**Calculated work function and density of states near the Fermi level of films with (110) faces**

Below are calculated values of work function and density of states near the Fermi level for 12 films with (110) faces. The calculations used r2SCAN+rVV10 in VASP 6.6.1. Before these calculations, each structure had been relaxed with PBE.

| crystal | crystal structure | film | work function (eV) | DOS within 0.2 eV of the Fermi level (states/eV per atom) |
|---|---|---|---|---|
| TiTaNbC3(110) | I4mm | 4.4 Å | 3.436 | 0.38 |
| LiMg2Ag(110) | Heusler | 11.8 Å | 3.970 | 0.46 |
| TaNb3(110) | Fm-3m | 9.4 Å | 4.793 | 1.29 |
| Ta2W(110) | P4/mmm | 6.9 Å | 4.929 | 1.16 |
| TiZnNiCu(110) | P4mm | 6.5 Å | 4.436 | 0.69 |
| GaCo(110) | CsCl type | 10.2 Å | 4.977 | 0.62 |
| Mo(110) | bcc | 17.9 Å | 4.696 | 0.71 |
| TiRu(110) | CsCl type | 10.9 Å | 4.656 | 0.62 |
| Hf2CoPtSi2(110) | – | 8 Å, Pt at the surface | 4.394 | 0.71 |
| LaPtGe(110) | I4_1md | 7.6 Å | 3.634 | 0.68 |
| BaSi2(110) | I4_1/amd | 8.3 Å | 3.216 | 0.49 |
| Hf2Ta3C5(110) | I4/mmm | 9.1 Å | 3.572 | 0.22 |

TaNb3(110) has the highest density of states near the Fermi level in the table, at 1.29 states/eV per atom. Hf2Ta3C5(110) has the lowest, at 0.22 states/eV per atom. The density of states near the Fermi level and the work function tend to rise together. Some crystals do not follow this. Hf2CoPtSi2(110) has a higher density of states near the Fermi level than GaCo(110), at 0.71 states/eV per atom against 0.62 states/eV per atom. Yet its work function is smaller, at 4.394 eV against 4.977 eV. BaSi2(110) and Hf2Ta3C5(110) form a further exception. BaSi2(110) has the higher density of states near the Fermi level, 0.49 states/eV per atom against 0.22 states/eV per atom, yet its work function is smaller, 3.216 eV against 3.572 eV.